### Results for indium vacancies (outward shift of the neighbours and maximum shift of a host atom)

What follows are calculated outward shift of the neighbours and maximum shift of a host atom for 18 indium vacancies. I did the calculations in UPET at the PET-OMat-S level.

| crystal | crystal structure | defect | mean outward shift of neighbours (Å) | max. shift of a host atom (Å) |
|---|---|---|---|---|
| ScIn2N3 | Cmc2_1 | In vacancy (site 1 of 2), cell of 23 atoms | 0.20 | 0.215 |
| In4PN3 | P-43m | In vacancy, cell of 31 atoms | 0.14 | 0.673 |
| Al3Ga3In2N8 | Pm | In vacancy (site 1 of 2), cell of 31 atoms | 0.16 | 0.180 |
| GaInSb2 | R3m | In vacancy, cell of 27 atoms | −0.47 | 0.535 |
| In7Sb2As5 | Immm | In vacancy (site 3 of 4), cell of 27 atoms | 0.02 | 0.150 |
| GaInAsP | P3m1 | In vacancy, cell of 35 atoms | −0.42 | 0.537 |
| GaInSbP | R3m | In vacancy, cell of 27 atoms | −0.48 | 0.604 |
| Sc2Al2InN5 | R-3m | In vacancy, cell of 39 atoms | 0.08 | 0.092 |
| AlInSn2O6 | R3 | In vacancy, cell of 39 atoms | 0.12 | 0.769 |
| ScTaInC | P-6m2 | In vacancy (next to 6 In and 6 Ta), cell of 31 atoms | −0.01 | 0.056 |
| AlInHgSe2S2 | C2 | In vacancy, cell of 34 atoms | −0.39 | 1.034 |
| Sc2AlInN4 | Pmm2 | In vacancy, −1.6% biaxial strain in the (001) plane, cell of 31 atoms | 0.03 | 0.100 |
| Al3In5P8 | R3m | In vacancy (site 1 of 5), cell of 47 atoms | −0.26 | 0.342 |
| GaIn3As3P | Pmm2 | In vacancy (next to 4 As), cell of 31 atoms | −0.41 | 0.508 |
| In3Cu8Ag | R3m | In vacancy (next to 1 Ag, 12 Cu and 3 In), cell of 35 atoms | −0.05 | 0.363 |
| InCuSe2 | I-42d | In vacancy, cell of 31 atoms | −0.16 | 0.171 |
| MgIn2S4 | spinel | In vacancy, cell of 27 atoms | 0.17 | 0.903 |
| InAs | zinc blende | In vacancy, cell of 31 atoms | −0.28 | 0.283 |

As far as I can tell, knowing the maximum shift of a host atom of a crystal in this set tells you little about its outward shift of the neighbours. I get the largest outward shift of the neighbours for the In vacancy in ScIn2N3 (0.20 Å) and the smallest outward shift of the neighbours for the In vacancy in GaInSbP (−0.48 Å). I averaged the outward shift of the neighbours separately: 0.12 Å for the 5 crystals that contain nitrogen, and −0.20 Å for the rest.